**Calculated band gap and formation energy of crystals that contain oxygen**

Each row of the table is one of 11 crystals that contain oxygen, with its band gap and formation energy as obtained from r2SCAN calculations in the unnamed code.

```
crystal             band gap (eV)  formation energy (eV/atom)
Ba2ZrHfO6 (Fm-3m)             3.9                      -3.627
LaYGa2O6 (R32)                4.6                      -2.944
NbAlO4 (P-4m2)                2.6                      -2.879
Ba2ZrRuO6 (Fm-3m)             0.0                      -2.831
TaBiO4 (Cmmm)                 2.1                      -2.234
WMo3O12 (Im-3m)               0.3                      -2.031
SrLiO2 (P4/mmm)               0.0                      -2.016
Sr2H3NO6 (P-62m)              3.4                      -1.695
Ta2Al3N3O4 (I-4m2)            0.0                      -1.524
ZnSnO2 (P-4m2)                0.0                      -1.126
InAg2AuO2 (P2_1/m)            0.0                      -0.218
```

In this table, a higher formation energy mostly goes along with a smaller band gap. Ba2ZrRuO6 and Sr2H3NO6 are one counterexample. The formation energy of Sr2H3NO6 (-1.695 eV/atom) is higher than that of Ba2ZrRuO6 (-2.831 eV/atom), but the band gap of Sr2H3NO6 (3.4 eV) is larger than that of Ba2ZrRuO6 (0.0 eV). Compare NbAlO4 and Ba2ZrRuO6: the formation energy is nearly equal (-2.879 eV/atom and -2.831 eV/atom), yet the band gap differs clearly (2.6 eV and 0.0 eV).